# Calculated formation energies of crystals that contain tellurium

The table below lists the formation energies of 11 crystals that contain tellurium, as calculated with PBE in VASP. Unlike the other quantities, the mean atomic mass is not calculated but derived from the chemical formula.

| crystal | structure | mean atomic mass (u) | formation energy (eV/atom) |
|---|---|---|---|
| Ba3SmCrTe6 | R-3c | 125 | -1.59 |
| NaSc2AgTe4 | P4/mmm | 91 | -0.82 |
| Mg3Zn4CdTe8 | Pm | 92 | -0.60 |
| Cd5Te4Se | R3m | 115 | -0.48 |
| MnCd4Te5 | Imm2 | 114 | -0.39 |
| In2TeS | Fdd2 | 97 | -0.37 |
| Te2SeO9 | P-3m1 | 40 | -0.37 |
| AlGaPbTe4 | I222 | 116 | -0.37 |
| Ga3InTe4 | I422 | 104 | -0.26 |
| Co2Pd2Te2SeS | P3m1 | 87 | -0.16 |
| GeSb2Te4 | R-3m | 118 | 0.01 |

GeSb2Te4 stands at the upper end of the range, with a formation energy of 0.01 eV/atom, and Ba3SmCrTe6 at the lower end, with -1.59 eV/atom. The table offers no clear connection between the mean atomic mass of a crystal and its formation energy.